**Volume per atom and lattice parameter b of crystals of space group P2_1 that contain germanium**

This table gives calculated values of the volume per atom and lattice parameter b for 14 crystals of space group P2_1 that contain germanium. The calculations used r2SCAN as implemented in VASP.

| crystal | volume per atom (Å³) | b (Å) |
|---|---|---|
| Pd4Ge2SnPb | 18.3 | 6.364 |
| Pd2SiGe | 15.6 | 4.639 |
| Pt4Si3Ge | 15.5 | 5.979 |
| WMoGe2 | 15.4 | 4.970 |
| Pd4Si3Ge | 15.1 | 6.244 |
| PtRuSiGe | 14.1 | 4.814 |
| PdRuSiGe | 14.0 | 4.765 |
| Ru2SiGe | 13.7 | 4.785 |
| CoPtSiGe | 13.5 | 4.523 |
| Ni4Si3Ge | 12.2 | 5.643 |
| Ge2PN3 | 12.2 | 5.904 |
| Mg2SiGeN4 | 11.1 | 5.065 |
| Zn2SiGeN4 | 10.8 | 5.101 |
| ZrGeO4 | 10.6 | 4.824 |

Of the crystals in the table, Pd4Ge2SnPb has the largest volume per atom at 18.3 Å³, and ZrGeO4 has the smallest, at 10.6 Å³. No consistent pattern links the lattice parameter b to the volume per atom in these data. Along Ni4Si3Ge 12.2 Å³, Pd4Si3Ge 15.1 Å³, Pt4Si3Ge 15.5 Å³, one element changes down a single group, and each step brings a larger value of the volume per atom. The 3 crystals that contain nitrogen have a mean volume per atom of 11.4 Å³, compared with 14.4 Å³ for the others. Although their lattice parameter b is almost identical, at 4.765 Å for PdRuSiGe and 4.824 Å for ZrGeO4, the two differ clearly in volume per atom, with 14.0 Å³ and 10.6 Å³.